Calculated band gap, formation energy and mean nearest-neighbour distance of crystals that contain magnesium

The table below lists the band gap, formation energy and mean nearest-neighbour distance of 14 crystals that contain magnesium, as calculated with r2SCAN in VASP.

| crystal | band gap (eV) | formation energy (eV/atom) | mean nearest-neighbour distance (Å) |
|---|---|---|---|
| Mg8SiGe3 (Pm-3m) | 0.37 | −0.310 | 2.748 |
| Mg4TeSe3 (P-43m) | 2.69 | −1.349 | 2.611 |
| Mg5TeSe4 (I-4m2) | 2.51 | −1.375 | 2.601 |
| Mg2Hg2GePb3As8 (C2) | 0.00 | −0.109 | 2.583 |
| MgZnSe2 (I-42d) | 2.59 | −1.147 | 2.489 |
| Li2MgSnSe3S (Pc) | 2.51 | −1.148 | 2.465 |
| MgCoPI (Pmm2) | 0.00 | −0.356 | 2.431 |
| MgZn4S5 (I-4) | 2.97 | −1.111 | 2.345 |
| MgSn2O3 (Cmm2) | 0.97 | −1.757 | 2.061 |
| MgO (wurtzite) | 4.23 | −2.923 | 1.968 |
| MgAl2O4 (spinel) | 6.23 | −3.320 | 1.919 |
| CaMgMn3O8 (Cm) | 1.92 | −2.447 | 1.917 |
| MgZnIn2Si2N6 (P1) | 2.26 | −0.821 | 1.851 |
| MgV2O6 (C2/m) | 2.88 | −2.690 | 1.737 |

In general, the band gap is smaller where the formation energy is higher. Compare MgZn4S5 and CaMgMn3O8: the formation energy is higher for MgZn4S5 (−1.111 eV/atom against −2.447 eV/atom), whereas the band gap of MgZn4S5 is larger (2.97 eV against 1.92 eV). This does not follow the tendency. MgZnSe2 and MgSn2O3 likewise depart from the tendency. The formation energy of MgZnSe2 is higher (−1.147 eV/atom versus −1.757 eV/atom), but its band gap of 2.59 eV is larger than the 0.97 eV obtained for MgSn2O3. The mean formation energy is −2.627 eV/atom among the 5 crystals that contain oxygen and −0.858 eV/atom among those that do not. The lowest formation energy was calculated for MgAl2O4, −3.320 eV/atom, whereas Mg2Hg2GePb3As8 reaches the highest formation energy in the set, −0.109 eV/atom.

Some of these crystals exist only on paper, and calculations of this kind do not indicate whether the others can be made.